The following table gives the mean nearest-neighbour distance, density and formation energy of 9 crystals of space group Pm-3m. The values are results of PBEsol calculations carried out in VASP 6.6.1. Only the mean atomic mass is not a computed value. It is given by the formula of each crystal.

\begin{tabular}{lrrrr}
\hline
crystal & mean nearest-neighbour distance (Å) & mean atomic mass (u) & density (g/cm³) & formation energy (eV/atom) \\
\hline
Pb4Se3S & 3.0302 & 137.22 & 8.189 & -0.53 \\
Sr4S3O & 2.9118 & 57.83 & 3.890 & -2.20 \\
Nb3InN4 & 2.2284 & 56.20 & 8.433 & -0.64 \\
AlFe3Ge & 2.3125 & 53.43 & 5.693 & 0.80 \\
Zr4BN3 & 2.3103 & 52.22 & 7.031 & -1.66 \\
Ca3TeC & 2.6849 & 51.97 & 3.538 & -0.57 \\
MnZn3O4 & 2.1537 & 39.38 & 6.546 & -1.34 \\
Ti3NiSi8 & 2.3321 & 35.58 & 3.659 & -0.18 \\
Mg3NCl3 & 2.4344 & 27.61 & 2.781 & -1.27 \\
\hline
\end{tabular}

No crystal in the table exceeds Nb3InN4 in density (8.433 g/cm³), and none falls below Mg3NCl3 (2.781 g/cm³). The mean atomic mass and the density broadly go together: crystals whose mean atomic mass is higher mostly have a higher density. Sr4S3O and Zr4BN3 do not fit the pattern. With 57.83 u, Sr4S3O has a higher mean atomic mass than Zr4BN3 with 52.22 u, yet the density of Sr4S3O (3.890 g/cm³) is lower than that of Zr4BN3 (7.031 g/cm³). The lower density of Sr4S3O compared with Zr4BN3, despite its heavier atoms, is explained by the volume per atom: 24.69 Å³ for Sr4S3O against 12.33 Å³ for Zr4BN3.